The table lists the mean nearest-neighbour distance and density of 6 crystals of space group P4_2/mmc that contain fluorine, calculated with PBEsol in VASP. The mean atomic mass in the table is not a result of the calculations but follows directly from the chemical formula.

```
crystal     mean nearest-neighbour distance (Å)  mean atomic mass (u)  density (g/cm³)
SbO2F                                     1.940                    43            4.832
ZrF                                       2.186                    55            5.772
SbS2F                                     2.391                    51            3.075
SbSe2F                                    2.510                    75            3.865
CsRbNaScF6                                2.261                    40            4.056
TaO2F                                     1.951                    58            6.408
```

The density ranges from 3.075 g/cm³ for SbS2F to 6.408 g/cm³ for TaO2F. Crystals with a larger mean nearest-neighbour distance tend to have a lower density. The trend does not hold everywhere. Compared with SbO2F, ZrF has a larger mean nearest-neighbour distance (2.186 Å against 1.940 Å), but its density is higher (5.772 g/cm³ against 4.832 g/cm³). Going down a group of the periodic table does not change the density in a single direction here: SbO2F 4.832 g/cm³, SbS2F 3.075 g/cm³, SbSe2F 3.865 g/cm³.